This table covers 13 crystals that contain silicon. For each crystal it gives elastic constant C11, volume per atom and shear modulus. The values come from MACE-MPA-0 calculations run in MACE.

| crystal | structure | C11 (GPa) | volume per atom (Å³) | shear modulus (GPa) |
|---|---|---|---|---|
| Pd4SiGe3 | I4mm | 172.9 | 15.50 | 33 |
| LuNbSi2O8 | I-4m2 | 356.2 | 11.17 | 89 |
| Si4Ge | R-3m | 154.5 | 20.95 | 47 |
| Si5Ge5Sn2 | P3m1 | 114.2 | 23.86 | 32 |
| CoMoSi4 | P4/mmm | 347.6 | 12.54 | 101 |
| Si11C | P3m1 | 155.2 | 18.86 | 46 |
| MgSiO3 | R3c | 447.0 | 8.65 | 134 |
| MgCu2SiSe4 | P-3m1 | 49.9 | 23.82 | 12 |
| Si9Sn5 | R3m | 113.0 | 25.43 | 28 |
| TiTa2SiC2 | I4mm | 355.1 | 13.54 | 80 |
| TaNi6SiGe | P-6 | 282.6 | 11.99 | 53 |
| TaAlSiC | R3m | 232.0 | 13.27 | 29 |
| Si6Ge3SnC4 | R3m | 197.8 | 14.75 | 18 |

Of all crystals in the table, MgSiO3 has the highest shear modulus, with 134 GPa. MgCu2SiSe4 has the lowest, with 12 GPa. As a rule, the elastic constant C11 is higher in crystals whose shear modulus is higher. Compare Si4Ge with TaAlSiC. The shear modulus is 47 GPa for Si4Ge and 29 GPa for TaAlSiC, so it is higher for Si4Ge. The elastic constant C11 is 154.5 GPa for Si4Ge and 232.0 GPa for TaAlSiC, which is lower for Si4Ge. Another exception is Si5Ge5Sn2 compared with Si6Ge3SnC4. Si5Ge5Sn2 has the higher shear modulus, at 32 GPa against 18 GPa. Its elastic constant C11 is nonetheless lower, at 114.2 GPa against 197.8 GPa. The mean shear modulus is 26 GPa for the 3 crystals that contain tin and 62 GPa for all others.